### Crystals that contain silicon, computed formation energy, mean nearest-neighbour distance and density

The table below lists the formation energy, mean nearest-neighbour distance and density of 8 crystals that contain silicon, calculated with PBE in VASP 6.6.1.

| crystal | formation energy (eV/atom) | mean nearest-neighbour distance (Å) | density (g/cm³) |
|---|---|---|---|
| Si5Sn7 (P3m1) | 0.170 | 2.608 | 4.583 |
| RuMoSi4 (Cmme) | -0.398 | 2.512 | 6.370 |
| Si4GeSnAs8 (Pm) | 0.170 | 2.434 | 4.151 |
| NiIr3Si8 (Pmmm) | -0.481 | 2.414 | 7.912 |
| Si7Ge2Sn (R3m) | 0.072 | 2.397 | 3.413 |
| CoPd2Si6 (P-3m1) | -0.288 | 2.384 | 5.414 |
| CoNiPt2Si4 (Pm) | -0.614 | 2.326 | 9.466 |
| Si11C5 (Pm) | 0.502 | 1.905 | 2.658 |

Si5Sn7 shows the largest mean nearest-neighbour distance, 2.608 Å, whereas Si11C5 shows the smallest, 1.905 Å. For these crystals, knowing the mean nearest-neighbour distance gives little indication of the density. With values of 2.434 Å and 2.414 Å, Si4GeSnAs8 and NiIr3Si8 hardly differ in mean nearest-neighbour distance. Their density, however, is 4.151 g/cm³ and 7.912 g/cm³ respectively.